Below you find the mean nearest-neighbour distances for 10 crystals of space group I4mm. The numbers are calculated values. We used PBEsol in VASP. The mean atomic mass is not a calculated result. It follows from the formula.

```
crystal        mean nearest-neighbour distance (Å)  mean atomic mass (u)
ScInNiO4                                     1.931                  40.4
TiAl2Co2                                     2.464                  43.9
NbWO5                                        1.873                  51.0
MnCoNi                                       2.384                  57.5
Fe2CoNi2                                     2.428                  57.6
W3MoSi7Ge                                    2.592                  76.4
Ta2VSiC2                                     2.193                  77.5
Ti2Al2RhIrRu2                                2.598                  80.9
ZrHfZn6                                      2.724                  82.7
NaPtGe3                                      2.626                  87.2
```

The mean nearest-neighbour distance spans a range from 1.873 Å for NbWO5 to 2.724 Å for ZrHfZn6. Crystals with a larger mean nearest-neighbour distance tend to have a higher mean atomic mass as well. Take TiAl2Co2 and Ta2VSiC2. The mean nearest-neighbour distance of TiAl2Co2 is larger, 2.464 Å against 2.193 Å. But its mean atomic mass is lower, 43.9 u against 77.5 u.